For 7 zinc vacancies, the outward shift of the neighbours, maximum shift of a host atom and density of states near the Fermi level were calculated with PBEsol in GPAW and are given below.

| crystal | crystal structure | defect | mean outward shift of neighbours (Å) | max. shift of a host atom (Å) | DOS within 0.4 eV of the Fermi level (states/eV per atom) |
|---|---|---|---|---|---|
| LiZn | CsCl type | Zn vacancy, cell of 31 atoms | −0.135 | 0.20 | 0.3 |
| NaZn13 | Fm-3c | Zn vacancy (10-fold site), cell of 27 atoms | −0.066 | 0.16 | 0.2 |
| ZnCu2PbS4 | I-4 | Zn vacancy, cell of 31 atoms | −0.061 | 0.13 | 0.4 |
| ZnAl2 | P-3m1 | Zn vacancy, cell of 23 atoms | −0.041 | 0.09 | 0.4 |
| SrZn13 | Fm-3c | Zn vacancy (12-fold site), cell of 27 atoms | −0.075 | 0.08 | 0.2 |
| MgZn2 | cubic Laves | Zn vacancy, cell of 23 atoms | −0.074 | 0.08 | 0.3 |
| ScZn | CsCl type | Zn vacancy, cell of 31 atoms | −0.059 | 0.06 | 0.9 |

Of all entries, the outward shift of the neighbours is largest for the Zn vacancy in ZnAl2, at −0.041 Å, and smallest for the Zn vacancy in LiZn, at −0.135 Å. Where the density of states near the Fermi level is higher, the outward shift of the neighbours is usually larger too. The trend does not hold for the Zn vacancy in LiZn compared with the Zn vacancy in NaZn13. With a density of states near the Fermi level of 0.3 states/eV per atom against 0.2 states/eV per atom, the Zn vacancy in LiZn still has the smaller outward shift of the neighbours, −0.135 Å against −0.066 Å.